Calculated surface energy and mean nearest-neighbour distance are given here for 15 films with (110) faces that contain oxygen. The method is rigid-ion Morse, and the program is LAMMPS 22 Jul 2025.

```
crystal	crystal structure	film	surface energy (J/m²)	mean nearest-neighbour distance (Å)
SiO2(110)	rutile	6.0 Å	1.6	1.6705
Li2SiO3(110)	Cmc2_1	14.0 Å	1.0	1.6996
Ca2Ge3O8(110)	C2/m	10.3 Å	1.3	1.8561
TiO2(110)	rutile	9.6 Å	1.7	1.8926
ZrTiO4(110)	Pmc2_1	10.8 Å	0.8	1.8958
ZnO(110)	zinc blende	4.9 Å	1.3	1.9089
SnO2(110)	I4_1/amd	4.3 Å	2.4	1.9349
MgO(110)	zinc blende	11.2 Å	1.3	1.9573
Li2O(110)	antifluorite	11.5 Å	0.9	1.9789
NiO(110)	rock salt	4.5 Å	2.1	2.0490
MgZnO2(110)	P4/mmm	6.4 Å	1.1	2.0927
Mg3ZnO4(110)	P4/mmm	10.6 Å	1.1	2.0975
MnNiO2(110)	P4/mmm	8.7 Å	1.0	2.1215
CaO(110)	rock salt	8.6 Å	1.5	2.3498
SrO(110)	rock salt	9.1 Å	1.1	2.5295
```

Sorting the table by the surface energy does not bring the mean nearest-neighbour distances into any clear order. At 2.5295 Å, SrO(110) has the largest mean nearest-neighbour distance in the table. At the other end stands SiO2(110), with 1.6705 Å.